# Computed effective electron mass and minimum direct gap of crystals that contain silicon

This table gives the effective electron mass and minimum direct gap of 6 crystals that contain silicon. Every value was computed with r2SCAN using GPAW 26.7.0. Relaxation of the structures had been done with PBE ahead of these runs.

```
crystal	electron mass (mₑ)	minimum direct gap (eV)
SiGeO4 (F-43m)	0.484	4.81
Si3GeO8 (Cmmm)	0.425	4.34
Si7Ge3 (Cm)	0.258	0.97
SnSiO4 (F-43m)	0.494	3.55
VCoSi (half-Heusler)	0.403	1.41
SiCO4 (C2)	0.580	7.05
```

Across the table, effective electron mass mostly increases along with minimum direct gap, so a larger minimum direct gap tends to mean a larger effective electron mass. Consider SiGeO4 and SnSiO4. Although the minimum direct gap of SiGeO4 is larger (4.81 eV against 3.55 eV), its effective electron mass is smaller: 0.484 mₑ against 0.494 mₑ. Values of minimum direct gap range from 0.97 eV for Si7Ge3 up to 7.05 eV for SiCO4.